Results for crystals that contain germanium: volume per atom and minimum direct gap

The table lists the volume per atom and minimum direct gap of 15 crystals that contain germanium. All values were calculated with PBE in VASP 6.6.1.

| crystal | structure | volume per atom (Å³) | minimum direct gap (eV) |
|---|---|---|---|
| Li4GeCS6 | Cm | 20.314 | 1.27 |
| Si3GeSnPbN8 | Pm | 12.905 | 1.11 |
| Si3GeO8 | P-4 | 15.702 | 5.03 |
| Ge2PbTe3 | P-3m1 | 29.823 | 0.59 |
| Hf2GeO6 | C2 | 21.164 | 4.47 |
| HfGeSn2As4 | Cm | 30.039 | 0.69 |
| CsGeIBr2 | P4/mmm | 37.973 | 0.61 |
| Ba2GeO4 | I4/mmm | 15.526 | 2.55 |
| GeO2 | P6_322 | 18.155 | 3.19 |
| HfSi4GeN8 | Pm | 11.980 | 2.84 |
| SiGeSn4N8 | Pm | 15.184 | 0.66 |
| Zr3GeO8 | Immm | 12.262 | 2.08 |
| OsGe | P2_13 | 15.153 | 0.36 |
| HfSiGe2O8 | P-1 | 10.023 | 2.12 |
| ZrHfGe2O8 | Pmmm | 11.513 | 0.95 |

For these crystals, the minimum direct gap and the volume per atom appear unrelated.

Densities from PBE are usually slightly too low. This is because the volumes are slightly larger than measured.